## Calculated minimum direct gap, minimum optical phonon frequency and Young's modulus for crystals that contain titanium

What follows is a table of 10 crystals that contain titanium with their minimum direct gap, minimum optical phonon frequency and Young's modulus. None of the values is measured. All were calculated at the PBEsol level using GPAW.

| crystal | structure | minimum direct gap (eV) | min. optical phonon at Γ (cm⁻¹) | Young's modulus (GPa) |
|---|---|---|---|---|
| TiSnS4 | I-4 | 1.22 | 73.02 | 24.97 |
| CsTiTlH6 | P3m1 | 1.56 | 60.34 | 28.37 |
| CaTi2PbO6 | Pmm2 | 2.58 | 81.21 | 91.86 |
| TiSnO3 | P4mm | 2.10 | 68.80 | 97.61 |
| TiSiN2O | Cc | 2.51 | 143.13 | 114.64 |
| TiSiC2 | P-4m2 | 0.36 | 254.71 | 154.67 |
| TiSiC2 | R3m | 1.36 | 163.62 | 172.32 |
| TiNiSn | half-Heusler | 1.22 | 226.76 | 191.95 |
| TiNiGe | half-Heusler | 1.38 | 247.67 | 230.57 |
| TiCoAs | half-Heusler | 2.10 | 259.90 | 248.66 |

As a rule, though not a strict one, the crystals with a higher Young's modulus are also those with a higher minimum optical phonon frequency. TiNiSn does not fit this tendency: its Young's modulus is higher than that of TiSiC2 (P-4m2) (191.95 GPa against 154.67 GPa), yet its minimum optical phonon frequency is lower (226.76 cm⁻¹ against 254.71 cm⁻¹). No crystal in the table exceeds TiCoAs in Young's modulus, which reaches 248.66 GPa there, and none falls below TiSnS4, at 24.97 GPa.